Results for crystals that contain selenium: minimum direct gap, mean nearest-neighbour distance and density

Calculated with PBEsol in GPAW 26.7.0, the minimum direct gap, mean nearest-neighbour distance and density of 8 crystals that contain selenium are collected in the table below. The mean atomic mass comes from the chemical formula, not from the calculations.

| crystal | structure | mean atomic mass (u) | minimum direct gap (eV) | mean nearest-neighbour distance (Å) | density (g/cm³) |
|---|---|---|---|---|---|
| MgZnSe2 | Pmn2_1 | 62 | 1.8 | 2.47 | 4.24 |
| Mg3SeS2 | I-4m2 | 36 | 2.9 | 2.47 | 2.52 |
| ZnCd4Se3S2 | Imm2 | 82 | 0.7 | 2.48 | 5.35 |
| Ag2Se | Cmcm | 98 | 0.4 | 2.53 | 7.55 |
| Cd4TeSeS2 | Amm2 | 90 | 0.3 | 2.58 | 5.42 |
| Y2CdSe4 | spinel | 87 | 0.5 | 2.69 | 5.16 |
| Cd3Te2Se | P6_3mc | 112 | 0.3 | 2.71 | 5.83 |
| Ca2SeS | P4/mmm | 48 | 2.0 | 2.88 | 3.32 |

Crystals with a higher density mostly have a higher mean atomic mass as well. The tendency fails for ZnCd4Se3S2 and Y2CdSe4. Although ZnCd4Se3S2 has the higher density, 5.35 g/cm³ against 5.16 g/cm³, its mean atomic mass of 82 u is lower than the 87 u of Y2CdSe4. The lower density of Y2CdSe4 comes from its larger volume per atom, 27.9 Å³ compared with 25.3 Å³ for ZnCd4Se3S2. This more than offsets its heavier atoms, because density is mass over volume per atom. At 7.55 g/cm³, the density of Ag2Se is the highest in the set, and at 2.52 g/cm³, that of Mg3SeS2 is the lowest. Averaged over the 4 crystals that contain sulfur, the density is 4.15 g/cm³, against 5.70 g/cm³ for the rest.